Volume per atom and band gap in a set of crystals that contain oxygen

For 10 crystals that contain oxygen, I calculated volume per atom and band gap with PBE+D3(BJ) in the unnamed plane-wave code, and the table collects them. Unlike the other columns, the mean atomic mass follows from the formula alone.

```
crystal	volume per atom (Å³)	mean atomic mass (u)	band gap (eV)
Sr2CaZn2Sb2O8 (I4/mmm)	14.310	48	0.0
W2Se3O3 (Cmm2)	25.407	82	0.0
ZnSnO2 (P4/nmm)	14.837	54	1.3
NiO2 (P-3m1)	10.123	30	0.8
Bi2SeO5 (Aem2)	16.139	72	2.8
SnPbO2 (I-4m2)	18.881	89	0.4
Mo2S3O3 (Cmm2)	22.028	42	0.0
Nb2SeO3 (P3m1)	14.192	52	0.0
LiHO (Cmcm)	7.420	8	3.8
NbO2 (CdI2 type)	12.581	42	0.0
```

For LiHO the volume per atom is 7.420 Å³, the smallest in the set, whereas W2Se3O3 reaches 25.407 Å³, the largest. Crystals with a larger volume per atom mostly have a higher mean atomic mass as well, though not in every case. Mo2S3O3 goes against this: its volume per atom is larger than that of ZnSnO2 (22.028 Å³ against 14.837 Å³), yet its mean atomic mass is lower, 42 u against 54 u.